# Crystals of space group Cm: formation energy and mean nearest-neighbour distance

We calculated the formation energy and mean nearest-neighbour distance of 13 crystals of space group Cm with PBE+D3(BJ) in VASP 6.6.1, and the results are listed below. The mean atomic mass is included for reference and follows from the formula alone.

| crystal | mean atomic mass (u) | formation energy (eV/atom) | mean nearest-neighbour distance (Å) |
|---|---|---|---|
| VWMo2S3O5 | 50.24 | −1.54 | 2.0960 |
| Ta2Se3S | 105.15 | −0.90 | 2.5224 |
| HfPt2TeS5 | 95.17 | −0.71 | 2.4382 |
| TaMoTe2S2 | 99.37 | −0.64 | 2.5292 |
| GaInSe2 | 85.62 | −0.50 | 2.5381 |
| Ga4Te2SeS | 80.64 | −0.45 | 2.4723 |
| TaSbSe4 | 103.10 | −0.38 | 2.6141 |
| Pt4TeSe7 | 121.73 | −0.37 | 2.5399 |
| Pt4Te3Se4S | 125.92 | −0.36 | 2.5503 |
| GeSn2Se4S2 | 76.67 | −0.33 | 2.5848 |
| Bi2Sb2Te2Se3S | 118.57 | −0.26 | 2.8819 |
| BiSb3Te4SeS | 119.57 | −0.23 | 2.9585 |
| ReMoTe4 | 132.09 | −0.05 | 2.6904 |

On the whole, crystals with a larger mean nearest-neighbour distance also have a higher formation energy, though not every pair follows this. TaMoTe2S2 goes against this: its mean nearest-neighbour distance is larger than that of Ga4Te2SeS (2.5292 Å against 2.4723 Å), yet its formation energy is lower (−0.64 eV/atom against −0.45 eV/atom). TaSbSe4 is a further exception. Its mean nearest-neighbour distance is larger than that of Pt4Te3Se4S (2.6141 Å against 2.5503 Å), yet its formation energy is lower than that of Pt4Te3Se4S (−0.38 eV/atom against −0.36 eV/atom). Of all the crystals in the table, BiSb3Te4SeS has the largest mean nearest-neighbour distance at 2.9585 Å, while VWMo2S3O5 has the smallest mean nearest-neighbour distance at 2.0960 Å.